The table lists densities of states near the Fermi level for 8 crystals that contain tantalum, calculated with revPBE in GPAW 26.7.0. Before these runs, all structures were relaxed using PBE. The mean atomic mass follows directly from the formula and is not a calculated value.

| crystal | structure | DOS within 0.2 eV of the Fermi level (states/eV per atom) | mean atomic mass (u) |
|---|---|---|---|
| Ba2TiTaO6 | P4/mmm | 0.2 | 59.9 |
| Ta2Cu | P4/mmm | 0.6 | 141.8 |
| Ta2NbO6 | P-3m1 | 0.6 | 61.2 |
| HfTaO4 | R-3m | 0.9 | 70.6 |
| HfTaMo2Si4 | Pmmm | 0.6 | 83.0 |
| TiTaC2 | R3m | 0.4 | 63.2 |
| TiTaSi4 | F222 | 0.3 | 56.9 |
| TiTa3 | Cmmm | 1.7 | 147.7 |

Crystals with a higher density of states near the Fermi level mostly have a higher mean atomic mass. The comparison between HfTaO4 and Ta2Cu breaks the pattern. The density of states near the Fermi level is 0.9 states/eV per atom for HfTaO4 and 0.6 states/eV per atom for Ta2Cu, but the mean atomic mass of HfTaO4, 70.6 u, is lower than the 141.8 u found for Ta2Cu.